Computed mean nearest-neighbour distance, work function and surface energy for films that contain zirconium

What follows is a set of 9 films that contain zirconium, with the mean nearest-neighbour distance, work function and surface energy of each worked out by calculation with PBEsol in the unnamed plane-wave code.

```
crystal,crystal structure,film,mean nearest-neighbour distance (Å),work function (eV),surface energy (J/m²)
ZrTi2NbN4(11-20),R3m,4.6 Å,2.0774,3.36,2.9
ZrTiVN3(11-20),P3m1,7.6 Å,1.9951,3.19,2.6
ZrB2(10-11),P6/mmm,6.5 Å,1.9931,4.05,3.2
ZrVC2(10-10),R-3m,5.4 Å,1.9863,3.88,3.3
Zr2HfN3(010),C2/m,14.4 Å,2.2026,3.18,3.0
Zr2InC(10-10),P6_3/mmc,5.8 Å,2.4292,4.12,2.2
Zr2Fe(101),I4/mcm,10.4 Å,2.5373,3.81,2.0
ZrTaNb2N4(11-20),P3m1,7.5 Å,2.0988,3.95,2.8
ZrHfN(100),Cmmm,7.5 Å,2.1995,3.57,2.3
```

No crystal in the table has a mean nearest-neighbour distance above that of Zr2Fe(101), which comes to 2.5373 Å, and none falls below that of ZrVC2(10-10), at 1.9863 Å. Where the surface energy is higher, the mean nearest-neighbour distance is usually smaller. The comparison of Zr2HfN3(010) with ZrTiVN3(11-20) goes against the trend. With 3.0 J/m² to 2.6 J/m², Zr2HfN3(010) has the higher surface energy, but with 2.2026 Å to 1.9951 Å, its mean nearest-neighbour distance is the larger of the two.